### Calculated mean nearest-neighbour distance and formation energy for crystals that contain selenium

We used the unnamed code with PBE+D3(BJ) to calculate the mean nearest-neighbour distance and formation energy of 15 crystals that contain selenium. The table shows what came out. We did not need any calculation for the mean atomic mass, because it comes straight from the formula.

```
crystal         structure  mean nearest-neighbour distance (Å)  formation energy (eV/atom)  mean atomic mass (u)
MoSe3              P4/ncc                                 2.35                     -0.1216                    83
SiGeSe2S2          P2_1/m                                 2.39                     -0.3717                    54
NbMo3Se2S6           P3m1                                 2.44                     -0.9626                    61
Ga8Te2Se3S3          P3m1                                 2.45                     -0.5197                    72
Ta2W3Se5S5             Cm                                 2.46                     -0.8565                    98
Ga3InSe3S            P3m1                                 2.48                     -0.5523                    74
Re2Mo2Te3Se2S3         Cm                                 2.49                     -0.3907                   100
Pt2Mo2TeSe4S3        P3m1                                 2.50                     -0.3133                    93
TaSeS                  C2                                 2.51                     -0.9717                    97
Ta2W2Se5S3           P3m1                                 2.51                     -0.8036                   102
AlGa2Tl3TeSe5          Cm                                 2.53                     -0.3473                   109
TiPtSnSe6              Cm                                 2.55                     -0.5881                    93
BiSb3Se5S              Cm                                 2.66                     -0.2760                   100
GaSb3Te2Se4            Cm                                 2.79                     -0.2476                   101
Bi3Se4               R-3m                                 2.91                     -0.3270                   135
```

Bi3Se4 comes out with the largest mean nearest-neighbour distance in the table, 2.91 Å, while MoSe3 has the smallest, 2.35 Å. When we compare the mean nearest-neighbour distance with the mean atomic mass, we see that a larger mean nearest-neighbour distance usually comes with a higher mean atomic mass.

TiPtSnSe6 and Re2Mo2Te3Se2S3 depart from this pattern. The mean nearest-neighbour distance is larger for TiPtSnSe6 (2.55 Å) than for Re2Mo2Te3Se2S3 (2.49 Å), yet the mean atomic mass of TiPtSnSe6, at 93 u, is lower than the 100 u found for Re2Mo2Te3Se2S3. If we only looked at the mean nearest-neighbour distance, NbMo3Se2S6 and Ta2W3Se5S5 would seem alike (2.44 Å and 2.46 Å), but the mean atomic mass separates them clearly (61 u against 98 u).

One limitation is that calculations like this say nothing about whether each crystal can be made. Some are so far only on paper.